## The maximum atomic spin moment and maximum gap near the Fermi level of point defects in crystals that contain oxygen

The table lists the maximum atomic spin moment and maximum gap near the Fermi level of 12 point defects in crystals that contain oxygen. All values were calculated with RPBE in SIESTA 5.4.2. These calculations use structures that were relaxed with r2SCAN.

| crystal | crystal structure | defect | max. spin moment of an atom (μB) | max. gap near the Fermi level (eV) |
|---|---|---|---|---|
| ScAlO3 | R3c | H interstitial, cell of 71 atoms | 0.1 | 4.8 |
| Mg2TiSiO6 | R3 | Mg-on-Ti antisite, cell of 40 atoms | 0.3 | 3.2 |
| Mg3Al2O6 | R3m | Mg vacancy (site 2 of 3), cell of 43 atoms | 0.6 | 3.1 |
| SrBiClO2 | Cmcm | 16.7% Se | 0.5 | 3.0 |
| SrLaAlO4 | I4mm | Pb-doped, cell of 35 atoms | 0.3 | 2.1 |
| Zr3HfO8 | Pmm2 | V-doped, cell of 24 atoms | 0.9 | 2.0 |
| LaYTa2O8 | C2 | Cu interstitial, cell of 25 atoms | 0.2 | 1.9 |
| SiGeSn2O8 | P2 | Sn vacancy (site 1 of 2), cell of 47 atoms | 0.7 | 1.8 |
| SrAu2O4 | I4_1/a | Rb-doped, cell of 28 atoms | 0.1 | 1.3 |
| NaNO3 | R-3c | N vacancy, cell of 29 atoms | 0.4 | 1.2 |
| ScGaCu2O4 | P-3m1 | Hg-doped, cell of 32 atoms | 0.1 | 1.0 |
| NiSbO3 | R3 | Sb-on-Ni antisite (site 1 of 2), cell of 40 atoms | 1.4 | 0.7 |

Compare the maximum gap near the Fermi level with the maximum atomic spin moment. No clear pattern connects the two in this table.